**Table: formation energy and density of crystals of two elements**

We calculated formation energy and density for 13 crystals of two elements. The method was rev-vdW-DF2 and the program was Quantum ESPRESSO. The results are collected in the table below. The mean atomic mass follows from the formula alone. No calculation of the crystal is needed for it.

| crystal | structure | formation energy (eV/atom) | density (g/cm³) | mean atomic mass (u) |
|---|---|---|---|---|
| AlSb | P4/nmm | 0.18 | 5.4 | 74 |
| GeTe | wurtzite | 0.07 | 4.9 | 100 |
| Sb2Te5 | C2/m | 0.02 | 5.7 | 126 |
| ZrH4 | Cmcm | −0.18 | 3.2 | 19 |
| MoTe2 | P2_1/m | −0.21 | 7.6 | 117 |
| PI5 | P4/nmm | −0.26 | 4.8 | 111 |
| PdSe2 | Pbca | −0.27 | 7.3 | 88 |
| SnS | P4/nmm | −0.47 | 5.0 | 75 |
| PbSe | rock salt | −0.58 | 8.1 | 143 |
| HfTe2 | CdI2 type | −0.83 | 8.0 | 145 |
| BeS | P-3m1 | −1.10 | 2.2 | 21 |
| Y2Se3 | Pnma | −1.96 | 5.7 | 83 |
| SnF2 | P2_12_12_1 | −2.38 | 4.9 | 52 |

The density is highest for PbSe (8.1 g/cm³) and lowest for BeS (2.2 g/cm³). On the whole, a higher mean atomic mass goes with a higher density in this table. A few crystals may not follow this.

The tendency does not hold everywhere. Take PI5 and AlSb. The mean atomic mass of PI5 is 111 u and that of AlSb is 74 u, so PI5 has the higher mean atomic mass. Even so, the density of PI5 is lower than that of AlSb, 4.8 g/cm³ compared with 5.4 g/cm³. The atoms of PI5 are heavier than those of AlSb, yet PI5 is the less dense of the two. The reason is that they take up more room, 38.6 Å³ per atom against 23.1 Å³. Density is the mean atomic mass divided by the volume per atom, so the extra room more than makes up for the heavier atoms. Averaged over the 3 crystals that contain selenium, the density is 7.0 g/cm³. Averaged over all other crystals, it is 5.2 g/cm³.